Net spin moments per atom in a set of crystals of space group Fmm2

We consider 10 crystals of space group Fmm2. Their net spin moments per atom were calculated with CP2K at the PBE level and are listed below. Before the present calculations, all structures were relaxed with PBEsol. The mean atomic mass is not a result of the calculations. It follows directly from the chemical formula.

```
crystal	net moment per atom (μB)	mean atomic mass (u)
FeCoNi2B2	0.527	42.30
Fe3PdB2	1.115	49.26
MnAl2Te4	0.000	88.47
Fe3NiB2	1.053	41.31
Rb2OsBr3Cl3	0.222	78.58
Cs2OsBr3Cl3	0.222	89.12
K2OsBr3Cl3	0.222	68.28
Tl2OsBr3Cl3	0.221	105.01
Nb2CrWN4	0.179	59.71
MnCu2PtS4	0.234	63.17
```

The largest net spin moment per atom is found for Fe3PdB2 and the smallest for MnAl2Te4. On the whole, the crystals with the larger net spin moment per atom are those with the lower mean atomic mass. Rb2OsBr3Cl3 and Nb2CrWN4 form an exception: with net spin moment per atom values of 0.222 μB and 0.179 μB, the mean atomic mass of Rb2OsBr3Cl3 (78.58 u) is higher than that of Nb2CrWN4 (59.71 u).